Films with (11-20) faces that contain silver, surface energy and mean nearest-neighbour distance

The table lists the surface energy and mean nearest-neighbour distance of 8 films with (11-20) faces that contain silver, calculated with PET-OMat-S in UPET.

| crystal | crystal structure | film | surface energy (J/m²) | mean nearest-neighbour distance (Å) |
|---|---|---|---|---|
| TaAgO3(11-20) | R-3c | 8.2 Å | 0.9 | 2.028 |
| CuAgBr2(11-20) | R3m | 6.3 Å | 0.0 | 2.449 |
| CoAg(11-20) | R-3m | 8.1 Å | 1.0 | 2.506 |
| CuAg(11-20) | P3m1 | 5.5 Å | 1.0 | 2.544 |
| Sr2AgPtAs2(11-20) | P-6m2 | 8.7 Å | 0.8 | 2.693 |
| AgPt(11-20) | WC type | 5.6 Å | 1.4 | 2.729 |
| AlAg(11-20) | R-3m | 7.4 Å | 0.8 | 2.759 |
| Ag(11-20) | hcp | 8.8 Å | 0.8 | 2.869 |

No clear connection between the surface energy and the mean nearest-neighbour distance can be seen here. The mean nearest-neighbour distance ranges from 2.028 Å for TaAgO3(11-20) to 2.869 Å for Ag(11-20).